# Table of elastic constant C13 and Young's modulus for crystals of space group P-4m2

For 11 crystals of space group P-4m2, we calculated the elastic constant C13 and Young's modulus with PET-OMat-S, using UPET 0.3.1. The results are collected in the table below.

```
crystal      C13 (GPa)  Young's modulus (GPa)
ScAl5N6            134                  242.8
Zr8N5               98                  212.5
Pt2WMo5            169                  208.6
ScGa5N6            119                  208.3
Fe3Co3Pt2          124                  198.8
ScIn5N6            101                  137.1
Cu7Ag2Pt3          133                  131.7
Mn3Fe3Sn2N2         59                  121.1
Al3GaSb2As2         41                   82.2
Y2MnIrPb2           54                   72.7
AlAgTe2             35                   42.1
```

Crystals with a higher elastic constant C13 tend to have a higher Young's modulus as well, though not necessarily without exceptions. Cu7Ag2Pt3 and Zr8N5 run against this pattern. Cu7Ag2Pt3 has the higher elastic constant C13 (133 GPa vs. 98 GPa), and still its Young's modulus, 131.7 GPa, is lower than the 212.5 GPa found for Zr8N5. Of the crystals listed, 3 contain platinum. Their elastic constant C13 averages 142 GPa, against 80 GPa for the remaining ones.